Using the unnamed code, the minimum optical phonon frequency, lattice parameter a, formation energy and c-axis Drude plasma energy of the 10 crystals of space group R3m collected in this table were computed with r2SCAN.

```
crystal   min. optical phonon at Γ (cm⁻¹)  a (Å)  formation energy (eV/atom)  c-axis Drude plasma energy (eV)
TiNbMoC2                            146.0  3.109                       -0.64                             4.19
WMoSi                                47.4  2.804                        0.25                             7.02
HfTaVC2                              86.7  3.129                       -0.69                             2.73
TiMoN                               193.1  2.968                       -0.87                             4.38
HfVWC2                              100.8  3.099                       -0.52                             4.30
AlInSbN                              69.5  3.911                       -0.09                             2.15
NbVCS                               199.9  3.227                       -0.86                             2.31
WMoN                                113.3  2.877                       -0.23                             3.80
TiVMoC2                             151.9  3.016                       -0.60                             4.29
ZrVWC2                              116.2  3.115                       -0.47                             4.25
```

With 7.02 eV, WMoSi shows the highest c-axis Drude plasma energy in the table, while the lowest c-axis Drude plasma energy, 2.15 eV, belongs to AlInSbN. Crystals with a larger lattice parameter a tend to have a lower c-axis Drude plasma energy. This does not hold for HfVWC2 compared with WMoN. With a larger lattice parameter a, 3.099 Å versus 2.877 Å, HfVWC2 nonetheless has a higher c-axis Drude plasma energy, 4.30 eV versus 3.80 eV. On average, crystals that contain molybdenum (5 of them) show a c-axis Drude plasma energy of 4.74 eV, and the others one of 3.15 eV.